We ran LDA calculations in Quantum ESPRESSO on 7 crystals of space group P-4m2, and what you see in the table are the resulting entropy at 298 K and band gap. Keep in mind that the mean atomic mass comes from the formula, not from the calculations.

```
crystal     entropy at 298 K (J/(K·mol of atoms))  band gap (eV)  mean atomic mass (u)
Li2Al2SiGe                                   22.0            0.0                    28
Al2AsP                                       24.1            1.1                    40
AlBP2                                        16.0            0.5                    25
AlInAs2                                      32.8            0.6                    73
Be2TeS                                       20.6            1.4                    44
Be2TeSe                                      23.7            1.6                    56
GaInAs2                                      35.7            0.0                    84
```

So mean atomic mass and entropy at 298 K tend to rise together, and a higher mean atomic mass generally means a higher entropy at 298 K. Not every crystal fits, though. Be2TeS has a mean atomic mass of 44 u against 28 u for Li2Al2SiGe, but its entropy at 298 K, at 20.6 J/(K·mol of atoms), is lower than the 22.0 J/(K·mol of atoms) of Li2Al2SiGe. For the entropy at 298 K, the 3 crystals that contain arsenic give a mean of 30.9 J/(K·mol of atoms), and all the others a mean of 20.6 J/(K·mol of atoms). The entropy at 298 K spans from 16.0 J/(K·mol of atoms) for AlBP2 up to 35.7 J/(K·mol of atoms) for GaInAs2.